## Calculated substitution energy and distance to the site's neighbours of aluminium-doped crystals

I calculated the substitution energy and distance to the site's neighbours for 13 aluminium-doped crystals with r2SCAN+rVV10, using the unnamed code, and list the results below.

```
crystal     crystal structure                             defect  substitution energy (eV)  mean distance to neighbours (Å)
MnNiHO3                Cmc2_1         Al-doped, cell of 24 atoms                    -2.649                            1.867
PbO2                     Pa-3         Al-doped, cell of 48 atoms                    -3.429                            1.950
YGa2N3                   P3m1         Al-doped, cell of 24 atoms                    -1.722                            1.947
GaN                  wurtzite         Al-doped, cell of 48 atoms                    -1.906                            1.893
ZnHgSn2Sb4                I-4         Al-doped, cell of 32 atoms                    -0.227                            2.680
ScGa2InO6                  R3         Al-doped, cell of 40 atoms                     1.667                            1.971
Mo2TeSeS2                P3m1         Al-doped, cell of 36 atoms                     2.336                            2.477
ThRh2Si2               I4/mmm         Al-doped, cell of 25 atoms                     0.494                            2.473
Fe                        fcc         Al-doped, cell of 27 atoms                    -0.850                            2.566
ZnH2O2                      –  Al-doped, sheet, cell of 45 atoms                    -2.949                            1.909
Si9Sn                     R3m         Al-doped, cell of 40 atoms                    -0.250                            2.413
Si3Ge3Sn2                  Cm         Al-doped, cell of 32 atoms                     0.202                            2.479
InCd2AgS4               I-42m         Al-doped, cell of 40 atoms                    -1.355                            2.264
```

- The distance to the site's neighbours is largest for Al-doped ZnHgSn2Sb4 and smallest for Al-doped MnNiHO3.
- I see a general tendency for distance to the site's neighbours and substitution energy to increase together.
- Al-doped Fe goes against this. Its distance to the site's neighbours is larger than that of Al-doped ScGa2InO6 (2.566 Å against 1.971 Å), yet its substitution energy is lower (-0.850 eV against 1.667 eV).
- Mean distance to the site's neighbours: 1.924 Å for the 4 crystals that contain oxygen, 2.355 Å for the rest.

I treat the defects as neutral and give their energies for atoms exchanged with the pure elements.